### Calculated maximum shift of a host atom, maximum gap near the Fermi level and outward shift of the neighbours: point defects in crystals that contain silver

This table gives calculated values of the maximum shift of a host atom, maximum gap near the Fermi level and outward shift of the neighbours for 7 point defects in crystals that contain silver. All values come from GFN1-xTB calculations run in tblite 0.8.0.

```
crystal      crystal structure                                                                      defect  max. shift of a host atom (Å)  max. gap near the Fermi level (eV)  mean outward shift of neighbours (Å)
CuAg3I4                  P-43m                                                Cu vacancy, cell of 31 atoms                          0.038                                2.87                                  0.00
Cu3AgBr4                 P-42m  Cu-on-Ag antisite, −2% biaxial strain in the (001) plane, cell of 32 atoms                          0.196                                2.06                                 −0.20
NaAg3Br2Cl2               P4mm                        Cl vacancy (next to 2 Ag and 4 Na), cell of 31 atoms                          0.597                                1.70                                  0.25
Ag2BrCl                   R-3m      Cl vacancy, −1.5% biaxial strain in the (0001) plane, cell of 27 atoms                          0.786                                1.54                                  0.68
AgBr                 rock salt                                                Br vacancy, cell of 31 atoms                          0.823                                1.72                                 −0.82
AgCl                      Immm         Cl vacancy, +3% biaxial strain in the (110) plane, cell of 31 atoms                          0.904                                1.49                                 −0.65
Ag4Br3Cl                 Pm-3m                                                Br vacancy, cell of 31 atoms                          0.984                                1.62                                 −0.77
```

Crystals with a larger maximum shift of a host atom tend to have a smaller maximum gap near the Fermi level. The Br vacancy in AgBr and the Cl vacancy in NaAg3Br2Cl2 go against this tendency. The maximum shift of a host atom is 0.823 Å for the Br vacancy in AgBr and 0.597 Å for the Cl vacancy in NaAg3Br2Cl2, so it is larger for the Br vacancy in AgBr, but the maximum gap near the Fermi level of the Br vacancy in AgBr is larger: 1.72 eV compared with 1.70 eV.